## Tabulated densities of states near the Fermi level for crystals that contain germanium

Calculated values of the densities of states near the Fermi level are given below for 11 crystals that contain germanium. They were obtained with SCAN, using VASP. The structures used here had previously been relaxed with r2SCAN. The column of mean atomic masses is derived from the formulae and does not depend on the calculations.

```
crystal              DOS within 0.2 eV of the Fermi level (states/eV per atom)  mean atomic mass (u)
PtRuSiGe (Pm)                                                             0.10                    99
CuGePF (P4/mmm)                                                           0.15                    47
Ge4Sn2Pb3C (Imm2)                                                         0.17                   116
GePb3C2 (P3m1)                                                            0.20                   120
Zr2Ge3Sn2C (R3m)                                                          0.34                    81
CdAu2GeTe4 (Amm2)                                                         0.41                   136
Co3PdSi3Ge (R3)                                                           0.42                    55
Ca3Hf3Ge2C2 (P-4m2)                                                       0.48                    82
Ta2Si3Ge3C2 (R3m)                                                         0.48                    69
Ti4Si3Ge (Fmmm)                                                           0.55                    44
HfRhGe (P-62m)                                                            0.57                   118
```

The highest density of states near the Fermi level in the table is found for HfRhGe (0.57 states/eV per atom), and the lowest density of states near the Fermi level for PtRuSiGe (0.10 states/eV per atom). The density of states near the Fermi level and the mean atomic mass do not appear to be related in any clear way for the crystals listed here.

It should be kept in mind that these calculations say nothing about whether all of the crystals can be made. Some of them exist only on paper.